Included here are 14 crystals that contain yttrium, each with its effective electron mass and band gap. The calculations were carried out in GPAW 26.7.0 at the GLLB-SC level. Geometry relaxation was done separately with PBEsol, and the resulting structures were used as they stood.

```
crystal	electron mass (mₑ)	band gap (eV)
YTaO4 (P2_1)	1.759	5.498
Cs2KYCl6 (Fm-3m)	1.261	9.030
Cs2LiYCl6 (Fm-3m)	1.171	8.429
YSc2In2N5 (Immm)	0.734	2.844
KYS2 (R-3m)	0.597	4.419
RbYS2 (R-3m)	0.590	4.446
Y3GaO6 (Cmc2_1)	0.538	6.584
YScGaN3 (Imm2)	0.431	2.629
YSc2GaN4 (Cm)	0.396	2.161
YAl3N4 (C2/m)	0.378	3.628
YAl2Ga4InN8 (Pm)	0.222	2.692
YGaN2 (P3m1)	0.181	2.098
YGa4InN6 (P3m1)	0.181	1.683
YScGaInN4 (P2/m)	0.120	0.800
```

Across the set, effective electron mass ranges from 0.120 mₑ for YScGaInN4 to 1.759 mₑ for YTaO4. On the whole, band gap and effective electron mass rise together: where the band gap is larger, the effective electron mass tends to be larger as well. The trend does not hold for Y3GaO6 and YSc2In2N5. Although Y3GaO6 has the larger band gap of the two (6.584 eV versus 2.844 eV), its effective electron mass of 0.538 mₑ is smaller than that of YSc2In2N5 (0.734 mₑ). Of the crystals in the table, 8 contain nitrogen. Their mean effective electron mass is 0.330 mₑ, whereas the others average 0.986 mₑ.

These calculations do not show whether all of these crystals can be made, and some of them exist only on paper.